# Computed minimum direct gaps across crystals that contain oxygen

We report the minimum direct gaps of 9 crystals that contain oxygen, calculated at the PBE level with Quantum ESPRESSO. We used structures previously relaxed at the LDA level. The mean atomic mass is not a calculated result but follows directly from the formula.

| crystal | structure | mean atomic mass (u) | minimum direct gap (eV) |
|---|---|---|---|
| La2O3 | P-3m1 | 65 | 4.0 |
| ZrO2 | P2_1/c | 41 | 3.8 |
| ScInO3 | R-3 | 42 | 3.7 |
| Li2MoSnO6 | R-3 | 32 | 2.8 |
| ZrSnPb2O6 | P4mm | 72 | 2.7 |
| ScVPb2O6 | Amm2 | 61 | 2.1 |
| CaZnO2 | P3m1 | 34 | 1.8 |
| Sr2ScNbO6 | Amm2 | 41 | 1.6 |
| CuBiSeO | P4/nmm | 92 | 0.5 |

The minimum direct gap does not follow the mean atomic mass in any obvious way here.